Band gaps in crystals of space group Cm

Calculations with PW91 in GPAW 26.7.0 give the band gaps shown here. The set holds 10 crystals of space group Cm. Each crystal structure was first relaxed with PBEsol, then used in these calculations. The formula fixes the mean atomic mass. It is not an output of the calculations.

| crystal | mean atomic mass (u) | band gap (eV) |
|---|---|---|
| MgSiO3 | 20.08 | 1.7 |
| Hf2Ta3C5 | 95.99 | 0.0 |
| Si5GeSnC5 | 32.65 | 0.0 |
| HfTiW2N4O4 | 59.51 | 1.0 |
| HfSnO4 | 60.20 | 2.7 |
| Ta2BiPSe4O4 | 81.81 | 1.5 |
| Si10GeC | 30.46 | 0.0 |
| AlIn3O6 | 46.74 | 1.7 |
| ZrHfInTlO6 | 68.49 | 2.7 |
| Y3AlO6 | 38.97 | 3.9 |

Split the table in two. The 3 crystals that contain carbon average 0.0 eV in band gap, the others 2.2 eV. Compare band gap with mean atomic mass. No clear pattern emerges in this table.